## Distance to the site's neighbours, change in volume per atom and substitution energy for a set of arsenic-doped crystals

The table lists the distance to the site's neighbours, change in volume per atom and substitution energy of 8 arsenic-doped crystals, calculated with PET-MAD-S 1.6 in UPET 0.3.1.

| crystal | crystal structure | defect | mean distance to neighbours (Å) | change in volume (%) | substitution energy (eV) |
|---|---|---|---|---|---|
| Si4GeC3 | Amm2 | As-doped, cell of 32 atoms | 2.23 | -0.144 | -0.6 |
| HfBe2 | P6/mmm | As-doped, cell of 36 atoms | 2.24 | 0.555 | -2.3 |
| Zn2PBr | P3m1 | As-doped, cell of 36 atoms | 2.36 | 0.783 | 0.2 |
| Si2GeC | R3m | As-doped, cell of 32 atoms | 2.37 | 5.077 | -0.1 |
| InN | zinc blende | As-doped, cell of 32 atoms | 2.49 | 3.888 | 0.9 |
| SiGe6 | R-3m | As-doped, cell of 42 atoms | 2.51 | 0.418 | 0.5 |
| TaSiC2 | P3m1 | As-doped, cell of 32 atoms | 2.54 | 2.179 | 2.2 |
| Ge7Pb | Pmm2 | As-doped, cell of 32 atoms | 2.64 | 0.556 | 0.0 |

At the extremes of distance to the site's neighbours stand As-doped Ge7Pb with 2.64 Å and As-doped Si4GeC3 with 2.23 Å. Where the substitution energy is higher, the distance to the site's neighbours tends to be larger too. The trend fails for As-doped InN against As-doped Ge7Pb. With the higher substitution energy (0.9 eV against 0.0 eV), As-doped InN has the smaller distance to the site's neighbours (2.49 Å against 2.64 Å). Neutral defects only, and atoms are exchanged with the pure elements.